Using the unnamed code and r2SCAN, the density of states near the Fermi level, formation energy and mean nearest-neighbour distance were calculated for 11 crystals of space group P6_3/mmc, as listed in the table below.

| crystal | DOS within 0.2 eV of the Fermi level (states/eV per atom) | formation energy (eV/atom) | mean nearest-neighbour distance (Å) |
|---|---|---|---|
| Re2C | 0.22 | −0.1240 | 2.156 |
| Ni3Sb | 0.74 | −0.0831 | 2.566 |
| MgScGe | 0.44 | −0.5190 | 2.774 |
| ThRh2 | 0.25 | −0.8422 | 2.798 |
| Sc2Ge | 1.26 | −0.6688 | 2.827 |
| PaPt3 | 0.42 | −1.0922 | 2.840 |
| Ti3Bi | 1.46 | −0.1300 | 2.878 |
| Ag3Au | 0.27 | −0.0514 | 2.900 |
| BaCu | 0.66 | −0.0405 | 2.934 |
| CaIn2 | 0.12 | −0.5921 | 3.032 |
| Ac3In | 1.23 | −0.2610 | 3.628 |

The highest formation energy belongs to BaCu, and the lowest to PaPt3. No clear link between the formation energy and the density of states near the Fermi level shows up in these results.